### Table of band gaps for crystals of space group Cmmm that contain oxygen

For 9 crystals of space group Cmmm that contain oxygen, the band gaps were calculated with HSE06 using VASP, and the results are collected below. Lattice parameters and atomic positions were fixed at the values from an r2SCAN relaxation. The mean atomic mass was obtained from the formula of each crystal, not calculated.

| crystal | band gap (eV) | mean atomic mass (u) |
|---|---|---|
| Bi4TeSeO4 | 0.7 | 111 |
| MgCd3O4 | 1.3 | 53 |
| MgHg3O4 | 0.0 | 86 |
| Ba4TiRuO8 | 1.7 | 59 |
| Ta2NiO6 | 3.0 | 57 |
| MgZn3O4 | 3.1 | 36 |
| HfGeO4 | 3.4 | 53 |
| TaAlO4 | 3.4 | 45 |
| RuWO4 | 0.0 | 58 |

Going down the group, the band gap falls at each step: MgZn3O4 3.1 eV, MgCd3O4 1.3 eV, MgHg3O4 0.0 eV. In most cases, the larger the band gap, the lower the mean atomic mass. The trend does not hold for Bi4TeSeO4 and RuWO4, among others: Bi4TeSeO4 has the larger band gap of the two (0.7 eV against 0.0 eV) but a higher mean atomic mass (111 u against 58 u).